For 16 oxygen vacancies, the maximum shift of a host atom, defect formation energy and outward shift of the neighbours given below were computed with SevenNet at the SevenNet-l3i5 level.

| crystal | crystal structure | defect | max. shift of a host atom (Å) | defect formation energy (eV) | mean outward shift of neighbours (Å) |
|---|---|---|---|---|---|
| LaGaSe2O | Pca2_1 | O vacancy, cell of 39 atoms | 0.22 | 4.4 | 0.21 |
| Sc2GaInO6 | P-3m1 | O vacancy (next to 3 Ga and 1 Sc), cell of 29 atoms | 0.70 | 3.4 | 0.33 |
| Hf5N5O2 | C2/m | O vacancy, cell of 35 atoms | 0.18 | 6.3 | −0.07 |
| ZrO2 | I4_1/amd | O vacancy, cell of 29 atoms | 0.10 | 6.2 | 0.02 |
| Ba2CuHgO4 | P4/mmm | O vacancy (6-fold site), cell of 31 atoms | 0.16 | 2.1 | 0.01 |
| Na2AlGaO4 | C2/m | O vacancy (next to 2 Al and 1 Ga), cell of 31 atoms | 0.51 | 6.1 | −0.04 |
| TaNbO5 | Amm2 | O vacancy (next to 2 Ta), +1% biaxial strain in the (001) plane, cell of 27 atoms | 0.33 | 4.7 | 0.08 |
| SrCeO3 | P3m1 | O vacancy (9-fold site), cell of 44 atoms | 0.81 | 3.2 | −0.16 |
| Zr2HfTiO8 | Cmmm | O vacancy (next to 1 Ti and 2 Zr), cell of 23 atoms | 0.20 | 5.8 | 0.11 |
| K2O | antifluorite | O vacancy, cell of 47 atoms | 0.23 | 0.1 | 0.23 |
| GeBi2O5 | Cmc2_1 | O vacancy (1-fold site), cell of 31 atoms | 0.22 | 2.8 | −0.20 |
| In2SiGeO7 | Cm | O vacancy (site 4 of 5), cell of 32 atoms | 0.32 | 3.6 | −0.32 |
| Hf2TiSnO8 | Immm | O vacancy (next to 1 Hf, 1 Sn and 1 Ti), cell of 23 atoms | 0.79 | 3.9 | 0.00 |
| HfCdO3 | R32 | O vacancy (2-fold site), cell of 29 atoms | 0.55 | 5.2 | 0.35 |
| Mg4ZnO5 | I4/m | O vacancy (next to 4 Mg and 2 Zn), cell of 39 atoms | 0.27 | 5.4 | −0.05 |
| BaCaNb2O6 | Amm2 | O vacancy (6-fold site), cell of 29 atoms | 0.28 | 6.0 | −0.03 |

Among the crystals considered, the O vacancy in HfCdO3 has the largest outward shift of the neighbours (0.35 Å), while the O vacancy in In2SiGeO7 has the smallest (−0.32 Å). A comparison of the outward shift of the neighbours with the defect formation energy yields no discernible pattern across this set. Crystals that contain gallium, 3 in number, show a mean outward shift of the neighbours of 0.17 Å, whereas the others show a mean of 0.00 Å.

The defects considered are neutral. Their energies are given for atoms exchanged with the pure elements.